Listed below are 13 crystals that contain gallium together with their band gap, effective hole mass, volume per atom and effective electron mass. All values were calculated with PBEsol using VASP. It should be kept in mind that some of these crystals exist only on paper. Calculations of this kind do not establish whether they can be made.

| crystal | band gap (eV) | hole mass (mₑ) | volume per atom (Å³) | electron mass (mₑ) |
|---|---|---|---|---|
| AlGa2Sb3 (Imm2) | 0.446 | 0.1 | 28.82 | 0.03 |
| AlGaIn3AsP4 (Cm) | 0.841 | 0.2 | 23.68 | 0.07 |
| Al2Ga4SbAs3P2 (Cm) | 0.423 | 0.2 | 22.79 | 0.12 |
| Al2Ga2InAs3P2 (Pm) | 0.742 | 0.2 | 22.73 | 0.08 |
| NbGaPt (half-Heusler) | 0.488 | 0.2 | 17.94 | 0.11 |
| Sc3GaN4 (P-43m) | 1.947 | 2.3 | 13.52 | 0.36 |
| Sc2AlGa3PN5 (P3) | 2.281 | 0.6 | 13.25 | 0.44 |
| ScGa3In2N6 (P3m1) | 0.673 | 0.5 | 13.21 | 0.14 |
| Al2GaIn2N5 (I-4m2) | 0.968 | 0.4 | 12.49 | 0.15 |
| AlGa9In2N12 (P31m) | 1.454 | 0.4 | 11.91 | 0.15 |
| ScGaO3 (R3m) | 2.060 | 0.6 | 11.57 | 0.28 |
| GaAlN2 (Pca2_1) | 2.989 | 0.6 | 10.91 | 0.25 |
| GaAlN2 (P-6m2) | 1.869 | 0.4 | 10.48 | 0.22 |

Among the listed crystals, the volume per atom is largest for AlGa2Sb3, at 28.82 Å³, and smallest for GaAlN2 (P-6m2), at 10.48 Å³. Crystals with a larger volume per atom tend to have a smaller band gap. An exception is found for AlGaIn3AsP4 and NbGaPt: the volume per atom of AlGaIn3AsP4 is larger (23.68 Å³ against 17.94 Å³), yet its band gap is larger (0.841 eV against 0.488 eV). The tendency is also broken by Sc3GaN4 and Al2GaIn2N5. With 13.52 Å³, the volume per atom of Sc3GaN4 is larger than the 12.49 Å³ of Al2GaIn2N5, whereas its band gap of 1.947 eV is larger than the 0.968 eV of Al2GaIn2N5. Among the listed crystals, 7 contain nitrogen. Their mean volume per atom is 12.25 Å³, against 21.25 Å³ for the others. Sc2AlGa3PN5 and ScGa3In2N6 have nearly the same volume per atom (13.25 Å³ and 13.21 Å³) but clearly different band gap values (2.281 eV and 0.673 eV).